**Calculated Poisson's ratio and lattice thermal conductivity at 300 K of crystals that contain silicon**

For 6 crystals that contain silicon, the table gives the Poisson's ratio and lattice thermal conductivity at 300 K. These are calculated values, obtained with PBEsol in VASP.

| crystal | Poisson's ratio | lattice thermal conductivity at 300 K (W/(m K)) |
|---|---|---|
| Si7Sn (P-4m2) | 0.24 | 34 |
| SiGe5N8 (R-3m) | 0.21 | 48 |
| SiC7 (P-43m) | 0.13 | 286 |
| Si7SnC8 (F-43m) | 0.19 | 150 |
| CdSiP2 (I-42d) | 0.29 | 12 |
| Si2Ge (I-4m2) | 0.22 | 65 |

In most of the table, the lattice thermal conductivity at 300 K falls as the Poisson's ratio rises, so that a higher Poisson's ratio tends to come with a lower lattice thermal conductivity at 300 K. One exception: Si2Ge has a higher Poisson's ratio than SiGe5N8 (0.22 against 0.21), while its lattice thermal conductivity at 300 K is higher (65 W/(m K) against 48 W/(m K)). The Poisson's ratio ranges from 0.13 for SiC7 up to 0.29 for CdSiP2.